In VASP 6.6.1, we ran PBE calculations on 15 crystals of three elements. The table holds the resulting volume per atom and density. The mean atomic mass in the table is not a result of the calculations. It follows directly from the chemical formula.

| crystal | volume per atom (Å³) | mean atomic mass (u) | density (g/cm³) |
|---|---|---|---|
| Al3Bi2O (P4mm) | 25.09 | 85.8 | 5.68 |
| K4I3Br (Pm-3m) | 44.44 | 77.1 | 2.88 |
| Mn2RuSe4 (R-3m) | 18.53 | 75.3 | 6.74 |
| Zr2SeS2 (P4/mmm) | 23.71 | 65.1 | 4.56 |
| SrAgI3 (cubic perovskite) | 39.11 | 115.2 | 4.89 |
| Y2Si3O (P-4m2) | 17.91 | 46.3 | 4.30 |
| Zr3SnO8 (P1) | 12.14 | 43.4 | 5.93 |
| Zr2SeS2 (P-3m1) | 21.24 | 65.1 | 5.09 |
| SnTeS4 (Cmmm) | 25.52 | 62.4 | 4.06 |
| MgZnO4 (P4/mmm) | 10.42 | 25.6 | 4.08 |
| Zr2Si2C (P-4m2) | 15.26 | 50.1 | 5.46 |
| TaSi5B2 (P6/mmm) | 18.71 | 42.9 | 3.81 |
| LaScF (P-6m2) | 23.72 | 67.6 | 4.73 |
| LuCd3O2 (P6/mmm) | 17.86 | 90.7 | 8.43 |
| GaIn5As6 (P-4m2) | 28.75 | 91.1 | 5.26 |

With 44.44 Å³, the volume per atom of K4I3Br is the largest in this table. The volume per atom of MgZnO4, 10.42 Å³, is the smallest. As a tendency, a crystal with a higher mean atomic mass also has a larger volume per atom. One exception is LuCd3O2, whose mean atomic mass of 90.7 u is higher than the 62.4 u of SnTeS4, whilst its volume per atom, 17.86 Å³, is smaller than 25.52 Å³. If you split the table into the 5 crystals that contain oxygen and the rest, the mean volume per atom is 16.68 Å³ for the first group and 25.90 Å³ for the second.